### Distance to the site's neighbours, substitution energy and change in volume per atom across point defects in crystals that contain selenium

This table holds distance to the site's neighbours, substitution energy and change in volume per atom for 10 point defects in crystals that contain selenium, all calculated in VASP 6.6.1 at the HSE06 level.

| crystal | crystal structure | defect | mean distance to neighbours (Å) | substitution energy (eV) | change in volume (%) |
|---|---|---|---|---|---|
| AlCdAsSe | R3m | Sn-doped, cell of 28 atoms | 2.7158 | 2.1 | 2.927 |
| Mo3Se4 | R-3 | I-doped, cell of 28 atoms | 2.7634 | 0.0 | 1.944 |
| MgSe | zinc blende | Ti-doped, cell of 54 atoms | 2.6125 | 0.9 | 0.258 |
| Ga2CuAgTe2Se2 | C2 | Sb-doped, cell of 40 atoms | 2.6153 | 1.5 | 0.152 |
| ScInSe2 | R3m | As-doped, cell of 52 atoms | 2.7768 | 1.8 | -0.006 |
| InAgSe2 | I-42d | Hg-doped, cell of 40 atoms | 2.6587 | 2.1 | -0.243 |
| CdSe | rock salt | S-doped, cell of 54 atoms | 2.7786 | 0.0 | -0.429 |
| Ga4SnSb2Se | I-42m | As-doped, cell of 40 atoms | 2.4893 | -0.4 | -1.186 |
| PbSe | rock salt | Cr-doped, cell of 54 atoms | 2.8234 | 0.2 | -1.303 |
| ScZrAgSe4 | Imma | N-doped, cell of 56 atoms | 2.1405 | 2.0 | -1.994 |

Change in volume per atom and substitution energy show no clear relation in this table.

Defects are neutral, and the pure elements serve as the source and sink for exchanged atoms.